# Calculated density of states near the Fermi level and density of crystals that contain palladium

This table brings together 15 crystals that contain palladium and reports their density of states near the Fermi level and density, which we compute with PBE in GPAW.

| crystal | structure | DOS within 0.2 eV of the Fermi level (states/eV per atom) | density (g/cm³) |
|---|---|---|---|
| Mn2CoPdSb2 | R3m | 0.456 | 7.9 |
| NiPdGe | P3m1 | 0.497 | 9.2 |
| Ti2ZnPd | P4/mmm | 1.113 | 7.0 |
| AgPd | P3m1 | 0.748 | 10.8 |
| TaPdGe | P-62m | 0.821 | 12.4 |
| PdMoSi | half-Heusler | 0.724 | 7.4 |
| Pd2Pt2Te2SeS | P3m1 | 0.510 | 10.0 |
| Co2NiPd | Pmm2 | 1.041 | 9.6 |
| SrZnPdSi2 | I-4m2 | 0.324 | 5.6 |
| AlPd3 | Cu3Au type | 0.803 | 9.6 |
| Ga2Pd3Sn2 | Cm | 0.418 | 8.5 |
| Pd2Pt | I4/mmm | 2.101 | 14.7 |
| NiPdSn2 | P-3m1 | 0.526 | 8.8 |
| Pd5PtSiGe2 | Pm | 0.221 | 10.9 |
| TaPd3 | I4/mmm | 0.376 | 13.4 |

Of all entries, Pd2Pt shows the highest density (14.7 g/cm³), while SrZnPdSi2 shows the lowest (5.6 g/cm³). Knowing the density of states near the Fermi level of a crystal here tells little about its density. Averaged over the 3 crystals that contain platinum, the density comes to 11.9 g/cm³, compared with 9.2 g/cm³ for the rest. These calculations leave open whether every crystal listed here can be made. Some exist only on paper.